Crystals that contain zinc and their calculated elastic constant C12, minimum optical phonon frequency and mean nearest-neighbour distance

We have now completed SevenNet-l3i5+D3(BJ) calculations in SevenNet 0.13.0 for 16 crystals that contain zinc, and the table below gives the resulting elastic constant C12, minimum optical phonon frequency and mean nearest-neighbour distance for each of them.

\begin{tabular}{lrrrr}
\hline
crystal & structure & C12 (GPa) & min. optical phonon at Γ (cm⁻¹) & mean nearest-neighbour distance (Å) \\
\hline
ZnCd3Te2Se2 & P3m1 & 41 & 24 & 2.6563 \\
Zn2Cd5HgSe8 & P3m1 & 44 & 14 & 2.5901 \\
ZnSnSe2 & R3m & 27 & 31 & 2.5541 \\
MgZnSe2 & P3m1 & 45 & 44 & 2.4843 \\
MgZnSe2 & R3m & 42 & 42 & 2.4787 \\
Zn2Al2Se5 & P-3m1 & 40 & -74 & 2.4426 \\
Zn4Cd3Se3S4 & R3m & 49 & 17 & 2.4152 \\
Zn2PBr & P3m1 & 43 & 57 & 2.3763 \\
Zn2PCl & P3m1 & 45 & 60 & 2.3451 \\
Mg3Zn2O5 & R-3m & 100 & 98 & 2.1152 \\
ZnSnO2 & I4mm & 101 & 130 & 2.0916 \\
ZnSnO3 & R3m & 155 & 114 & 2.0490 \\
MgZn5O6 & R3 & 117 & 95 & 1.9824 \\
TiZn2PbO6 & R3 & 144 & 97 & 1.9754 \\
Zn2SiSnO6 & R3 & 168 & 110 & 1.8830 \\
ZnI2O6 & P3 & 46 & 93 & 1.8733 \\
\hline
\end{tabular}

As the minimum optical phonon frequency becomes higher, the elastic constant C12 generally becomes higher as well, though a few crystals may depart from this pattern. This tendency does not hold everywhere. Zn2PBr has a higher minimum optical phonon frequency than Zn4Cd3Se3S4 (57 cm⁻¹ against 17 cm⁻¹), yet its elastic constant C12 of 43 GPa is lower than the 49 GPa of Zn4Cd3Se3S4. The 7 crystals that contain oxygen have a mean elastic constant C12 of 119 GPa, against 42 GPa for the remaining ones. For the phonon frequencies collected here, a negative number marks an imaginary frequency. When one appears, the structure in this form is not a stable one.